Calculated elastic constant C12, basal-plane Drude plasma energy and elastic constant C44 of crystals of space group P6/mmm

This table gives elastic constant C12, basal-plane Drude plasma energy and elastic constant C44 for 10 crystals of space group P6/mmm. None of these values are measured. They come from r2SCAN calculations carried out in the unnamed plane-wave code.

```
crystal  C12 (GPa)  basal-plane Drude plasma energy (eV)  C44 (GPa)
TaB2         149.7                                   9.2        227
MoB2         135.3                                   8.1        157
VB2          122.3                                   5.8        235
NbB2         120.2                                   8.5        229
CaPd5         90.2                                   4.7         53
MgCu2         85.5                                   8.8         31
LiCu2         75.9                                   7.5          5
CaCu5         71.6                                   5.6         51
HfB2          66.0                                   4.9        270
ZrB2          52.3                                   4.6        256
```

The basal-plane Drude plasma energy ranges from 4.6 eV for ZrB2 to 9.2 eV for TaB2. The basal-plane Drude plasma energy and the elastic constant C12 tend to go together in this table: a higher basal-plane Drude plasma energy usually comes with a higher elastic constant C12.

The trend does not hold for MgCu2 and VB2. The basal-plane Drude plasma energy is 8.8 eV for MgCu2 and 5.8 eV for VB2, while the elastic constant C12 is 85.5 GPa and 122.3 GPa respectively, so the elastic constant C12 of MgCu2 is lower. LiCu2 and CaPd5 do not follow the tendency either. Although the basal-plane Drude plasma energy of LiCu2 is higher (7.5 eV versus 4.7 eV), LiCu2 has an elastic constant C12 that is lower than that of CaPd5, 75.9 GPa versus 90.2 GPa. Down the group, the basal-plane Drude plasma energy rises steadily: VB2 5.8 eV, NbB2 8.5 eV, TaB2 9.2 eV.